**Table of formation energy, density and mean nearest-neighbour distance for crystals of space group Cmmm**

The table lists the formation energy, density and mean nearest-neighbour distance of 14 crystals of space group Cmmm, calculated with r2SCAN in VASP. The mean atomic mass is taken from the formulas. It is not an output of the calculations.

```
crystal        mean atomic mass (u)  formation energy (eV/atom)  density (g/cm³)  mean nearest-neighbour distance (Å)
In3Ag                           113                      0.0457            8.004                                 3.11
Mg3ZnTe4                         81                     −0.7747            5.187                                 2.83
AlW7                            164                      0.0009           17.257                                 2.72
Hf4TiTaNb2Si8                    85                     −0.3874            8.594                                 2.63
Al3Pd5                           77                     −0.8442            8.876                                 2.59
Ca2Cl2O                          33                     −2.7068            2.666                                 2.56
TaSeO                            92                     −1.6589            9.231                                 2.23
Tl6SiGeF14                       72                     −2.5156            7.183                                 2.14
RbTa2O5                          66                     −2.8451            8.600                                 2.11
Ta5B6                            88                     −0.8292           13.720                                 2.09
ZnCdO2                           52                     −1.3780            5.930                                 2.02
BiVO4                            54                     −1.8029            7.015                                 1.94
V3WO8                            39                     −2.6034            6.212                                 1.92
Hf3SiO8                          58                     −3.5421            8.578                                 1.92
```

The mean nearest-neighbour distance is usually larger where the formation energy is higher. Exceptions exist. One is ZnCdO2, whose formation energy of −1.3780 eV/atom is higher than the −2.7068 eV/atom of Ca2Cl2O, while its mean nearest-neighbour distance of 2.02 Å is smaller than the 2.56 Å of Ca2Cl2O.